Given below are band gap and effective electron mass of 19 crystals that contain oxygen, as calculated with mBJ using VASP 6.6.1. The crystal structures had been relaxed with a different method, r2SCAN, before these calculations.

```
crystal	structure	band gap (eV)	electron mass (mₑ)
SiSn3O8	R-3	2.7	0.254
CaSnO3	cubic perovskite	3.4	0.280
Mg2ZnCdO4	Pm	2.9	0.395
LuAlO3	R3c	7.3	0.467
Mg2SiGeO6	R3	6.8	0.487
BaSrZrSnO6	I-4	5.2	0.526
BaSr2Hf3O9	P4/mmm	5.2	0.559
Y2SiGeO7	Cm	6.8	0.659
SeO3	R-3c	2.0	0.680
GeC2O6	C222	6.3	0.690
WSeO6	R-3	2.2	0.710
Sc2AlInO6	P-6m2	4.3	0.716
SnSiO4	P312	4.6	0.870
TaInO4	Cmmm	4.1	0.959
Zr3HfO8	P-4m2	5.1	1.166
TaNbAl2O8	Cmmm	2.7	1.216
V2MoO8	Cmm2	1.7	1.324
KAlC2O6	R-3	7.1	1.596
Na3TaO8	I-42m	5.6	5.092
```

The effective electron mass ranges from 0.254 mₑ for SiSn3O8 to 5.092 mₑ for Na3TaO8. The effective electron mass and the band gap appear unrelated here. For SeO3 and GeC2O6, the effective electron mass is nearly identical (0.680 mₑ, 0.690 mₑ), while the band gap is clearly different (2.0 eV, 6.3 eV).